## Computed density of states near the Fermi level and net spin moment per atom, crystals that contain manganese

For 14 crystals that contain manganese, the table shows density of states near the Fermi level and net spin moment per atom. These are results of PBE calculations run in VASP 6.6.1.

```
crystal      structure  DOS within 0.2 eV of the Fermi level (states/eV per atom)  net moment per atom (μB)
Mn2In2N3Cl3      P-6m2                                                      0.155                     0.674
NbMn2AlS6           R3                                                      0.327                     0.600
Mn2GaAg4Sn        R-3m                                                      0.341                     1.028
K2Mn2AsP          P4mm                                                      0.347                     0.000
Li2MnFeO4        I-4m2                                                      0.455                     1.004
MnCoB2          Pmn2_1                                                      0.508                     0.487
Mn2PdPt         P4/mmm                                                      0.530                     2.243
TaMnN2           P-6m2                                                      0.540                     0.570
NaLiMn2S4           Pm                                                      0.547                     1.000
Mn3Ni3Sn2           Pm                                                      0.733                     0.556
MnFe2Pt           Pmm2                                                      0.809                     2.300
V3Mn3Ga2N2       P-4m2                                                      0.861                     0.389
MnPd4           I4/mmm                                                      1.156                     0.872
Mn3Ga         P6_3/mmc                                                      1.634                     0.987
```

MnFe2Pt has the largest net spin moment per atom in the table, at 2.300 μB, and K2Mn2AsP the smallest, at 0.000 μB. The net spin moment per atom and the density of states near the Fermi level appear unrelated across this table. Li2MnFeO4 and Mn3Ga have nearly the same net spin moment per atom (1.004 μB and 0.987 μB) but clearly different density of states near the Fermi level: 0.455 states/eV per atom against 1.634 states/eV per atom.